## Table of effective electron mass and mean nearest-neighbour distance for single layers that contain sulfur

Below, 18 single layers that contain sulfur are listed together with their effective electron mass and mean nearest-neighbour distance. All values were obtained from calculations with PBEsol in GPAW 26.7.0.

```
crystal	electron mass (mₑ)	mean nearest-neighbour distance (Å)
Mo4Te4Se3S	2.28	2.539
GaSBr	0.64	2.454
W3MoSe2S6	0.47	2.415
WMoSeS3	0.46	2.414
Pt3SnS8	0.44	2.397
Zr2TiSnS8	0.39	2.486
Hf4SeS7	0.37	2.540
CdSnS2	0.36	2.489
W3SeS5	0.32	2.411
In6TeS5	0.22	2.543
Ga2TeS	0.22	2.470
Ga6TeSe2S3	0.19	2.428
GaIn2Sb3S9	0.18	2.567
Ge4TeSeS2	0.18	2.470
In8Te2Se5S	0.18	2.638
SnS	0.17	2.556
BiSBr	0.14	2.823
Bi2Te2S	0.10	2.993
```

Values of effective electron mass extend from 0.10 mₑ, calculated for Bi2Te2S, up to 2.28 mₑ, calculated for Mo4Te4Se3S. As a rule, crystals whose effective electron mass is larger have a smaller mean nearest-neighbour distance. An exception is formed by Mo4Te4Se3S and W3SeS5: Mo4Te4Se3S has the larger effective electron mass (2.28 mₑ against 0.32 mₑ), yet its mean nearest-neighbour distance is larger (2.539 Å against 2.411 Å). The 3 crystals that contain molybdenum have a mean effective electron mass of 1.07 mₑ, against 0.27 mₑ for the remaining ones.